Here are effective electron masses for 10 crystals of space group R3. The calculations used r2SCAN and were carried out in VASP 6.6.1. Geometries were taken from a PBEsol relaxation done beforehand. The mean atomic mass is derived from the formula, not from the calculations.

```
crystal    electron mass (mₑ)  mean atomic mass (u)
Mg2VBO6                 3.175                  20.6
Al3GaO6                 0.396                  24.7
Si3Ge3N8                0.347                  29.6
ScAlGa2O6               0.391                  30.7
LiAlSn2O6               0.327                  36.7
LaAlGa2O6               0.345                  40.1
Na2TaNbO6               0.638                  41.6
AlGaIn2O6               0.250                  42.2
MgZnSn2O6               0.266                  42.3
TiRuBi2O6               0.319                  66.3
```

A larger effective electron mass tends to go with a lower mean atomic mass. Compare Na2TaNbO6 with Si3Ge3N8. The effective electron mass of Na2TaNbO6, 0.638 mₑ, is larger than the 0.347 mₑ of Si3Ge3N8. The mean atomic mass of Na2TaNbO6, 41.6 u, is higher than the 29.6 u of Si3Ge3N8. This goes against the tendency. The effective electron mass ranges from 0.250 mₑ for AlGaIn2O6 to 3.175 mₑ for Mg2VBO6.